Calculations with PET-MAD-S 1.6 in UPET gave surface energy and mean nearest-neighbour distance for 16 films with (111) faces, as tabulated below.

```
crystal        crystal structure    film  surface energy (J/m²)  mean nearest-neighbour distance (Å)
Mg3Bi(111)            Cu3Au type   7.9 Å                    0.5                                3.209
Rb2SbBr6(111)              Fm-3m   6.1 Å                    0.1                                2.880
ZnAg3(111)            Cu3Au type   9.2 Å                    0.9                                2.823
Ta(111)                      bcc  16.3 Å                    3.0                                2.763
W(111)                       bcc  15.6 Å                    4.0                                2.658
Cs2TiCl6(111)              Fm-3m   5.9 Å                    0.1                                2.621
Ga2Au(111)          antifluorite   7.0 Å                    0.8                                2.609
VIr3(111)             Cu3Au type  11.0 Å                    2.8                                2.604
Nb(111)                      bcc   3.8 Å                    2.5                                2.574
Mg3P2(111)                 Pn-3m  10.4 Å                    0.5                                2.535
Cu(111)                      fcc   8.2 Å                    1.6                                2.504
TaCo3(111)            Cu3Au type  10.5 Å                    3.1                                2.501
SrF2(111)               fluorite  16.6 Å                    0.5                                2.492
CaF2(111)               fluorite  12.7 Å                    0.5                                2.341
Cr(111)                      bcc   6.5 Å                    3.9                                2.293
CoSi2(111)              fluorite  18.4 Å                    1.5                                2.291
```

The mean nearest-neighbour distance of TaCo3(111) is 2.501 Å, close to 2.492 Å for SrF2(111). Their surface energy values, 3.1 J/m² and 0.5 J/m², are clearly apart. In this table, mean nearest-neighbour distance and surface energy show no clear relation.